**Calculated values of c-axis product of resistivity and mean free path, density of states near the Fermi level, phonon-limited resistivity at 300 K and basal-plane Drude plasma energy for crystals that contain boron**

We calculated the c-axis product of resistivity and mean free path, density of states near the Fermi level, phonon-limited resistivity at 300 K and basal-plane Drude plasma energy of 15 crystals that contain boron with PBEsol in the unnamed code. The table reports the results.

| crystal | structure | c-axis product of resistivity and mean free path (×10⁻¹⁶ Ω m²) | DOS within 0.2 eV of the Fermi level (states/eV per atom) | resistivity from phonons at 300 K (μΩ cm) | basal-plane Drude plasma energy (eV) |
|---|---|---|---|---|---|
| TiNbB | P3m1 | 24.5 | 0.7 | 35 | 3.89 |
| TaVB2 | P-6m2 | 22.3 | 0.2 | 22 | 2.06 |
| LaRh2B2C | I4/mmm | 18.6 | 0.4 | 17 | 4.77 |
| LaNi2B2C | I4/mmm | 18.5 | 0.4 | 15 | 5.01 |
| YNi2B2C | I4/mmm | 12.2 | 0.5 | 29 | 4.77 |
| LaIr3B2 | P6/mmm | 10.8 | 0.4 | 52 | 3.49 |
| LaPt2B2C | I4/mmm | 10.7 | 0.4 | 27 | 4.72 |
| TiVB2 | P4/mmm | 8.4 | 0.4 | 7 | 5.93 |
| Mg2Ni3B | R-3m | 7.4 | 0.5 | 25 | 3.00 |
| AlB2 | P6/mmm | 6.7 | 0.1 | 4 | 8.36 |
| MoB2 | R-3m | 6.7 | 0.3 | 9 | 5.52 |
| NbB2 | I4_1/amd | 6.5 | 0.3 | 8 | 8.27 |
| WB2 | R-3m | 6.4 | 0.3 | 11 | 6.07 |
| ReB2 | P6_3/mmc | 6.2 | 0.2 | 6 | 4.56 |
| Ni2B | I4/mcm | 5.9 | 0.6 | 8 | 4.57 |

Of all crystals in the table, LaIr3B2 has the highest phonon-limited resistivity at 300 K, at 52 μΩ cm. The lowest phonon-limited resistivity at 300 K belongs to AlB2, at 4 μΩ cm. As a rule, a larger c-axis product of resistivity and mean free path goes with a higher phonon-limited resistivity at 300 K, though the rule need not hold for every pair. Compare TaVB2 with LaIr3B2. The c-axis product of resistivity and mean free path is 22.3 ×10⁻¹⁶ Ω m² for TaVB2 and 10.8 ×10⁻¹⁶ Ω m² for LaIr3B2. The phonon-limited resistivity at 300 K, however, is 22 μΩ cm for TaVB2 and 52 μΩ cm for LaIr3B2, so it is lower for TaVB2. For the 4 crystals that contain lanthanum, the mean phonon-limited resistivity at 300 K is 28 μΩ cm. It is 15 μΩ cm for all other crystals. Similar c-axis products of resistivity and mean free path need not mean similar phonon-limited resistivities at 300 K. For LaIr3B2 and LaPt2B2C the c-axis product of resistivity and mean free path is 10.8 ×10⁻¹⁶ Ω m² and 10.7 ×10⁻¹⁶ Ω m², while the phonon-limited resistivity at 300 K is 52 μΩ cm and 27 μΩ cm.